## Calculated maximum shift of a host atom, outward shift of the neighbours and defect formation energy of point defects in crystals that contain tellurium

Below are 7 point defects in crystals that contain tellurium with their maximum shift of a host atom, outward shift of the neighbours and defect formation energy. All values were calculated with PET-OMat-S using UPET 0.3.1.

| crystal | crystal structure | defect | max. shift of a host atom (Å) | mean outward shift of neighbours (Å) | defect formation energy (eV) |
|---|---|---|---|---|---|
| In3Te4 | Fd-3m | Te-on-In antisite (6-fold site), cell of 28 atoms | 0.07 | 0.1 | 1.81 |
| Zn4TeSe3 | P-43m | Se vacancy, cell of 31 atoms | 0.75 | 0.0 | 3.10 |
| LiMn2InTe4 | I-42m | In-on-Mn antisite, cell of 32 atoms | 0.12 | 0.1 | -0.40 |
| CoPdTe4 | P2/m | Te vacancy (next to 2 Co and 1 Pd), −1.6% biaxial strain in the (001) plane, cell of 23 atoms | 0.14 | 0.1 | 1.37 |
| MgHgTe2 | R3m | Hg-on-Te antisite (next to 1 Hg and 3 Mg), cell of 28 atoms | 1.89 | 0.0 | 1.93 |
| Sc6GaTe2 | P-62m | Te-on-Sc antisite (12-fold site), cell of 27 atoms | 0.40 | 0.0 | 0.18 |
| Zn6TeSe3S2 | Pm | Zn vacancy (site 1 of 6), cell of 23 atoms | 0.20 | -0.1 | 2.60 |

The Hg-on-Te antisite in MgHgTe2 comes out on top for maximum shift of a host atom with 1.89 Å, while the Te-on-In antisite in In3Te4 sits at the bottom with 0.07 Å. Crystals with a larger outward shift of the neighbours tend to have a smaller maximum shift of a host atom. The Se vacancy in Zn4TeSe3 and the Zn vacancy in Zn6TeSe3S2 go against the trend. With 0.0 Å against -0.1 Å, the Se vacancy in Zn4TeSe3 has the larger outward shift of the neighbours, yet its maximum shift of a host atom of 0.75 Å is larger than the 0.20 Å of the Zn vacancy in Zn6TeSe3S2. All defects here are neutral. Their energies refer to atoms exchanged with the pure elements.